### Band gaps of crystals of space group Cm

For this part of the report we calculated the band gaps of 10 crystals of space group Cm using PBEsol in SIESTA, and the results are collected in the table. For the crystal structures we relied on a previous relaxation done with r2SCAN. The mean atomic mass column is simply worked out from each formula.

```
crystal     mean atomic mass (u)  band gap (eV)
In6AsN5                       69           0.00
TaNb2W3C5                     89           0.00
W3Si4Ge2                      90           0.00
Cu4SiGeTe6                    93           0.00
In3SbAsP                      95           0.00
Ga3SbAsP                      73           0.41
B3SbAsP                       43           0.65
GaIn3P4                       67           0.70
Al3SbAsP                      51           0.81
LaLuY2O6                      59           3.88
```

Most of the time, the crystals whose band gap is larger are the ones whose mean atomic mass is lower. This does not hold for LaLuY2O6 and B3SbAsP, though: the band gap of LaLuY2O6 is larger (3.88 eV compared with 0.65 eV), yet its mean atomic mass is higher than that of B3SbAsP (59 u compared with 43 u). In B3SbAsP 0.65 eV, Al3SbAsP 0.81 eV, Ga3SbAsP 0.41 eV, In3SbAsP 0.00 eV, only one element is replaced, each time by the one below it in the same group, yet the band gap shows no steady trend. These results do not tell us if all the crystals can be made in practice. Some of them have only been described on paper.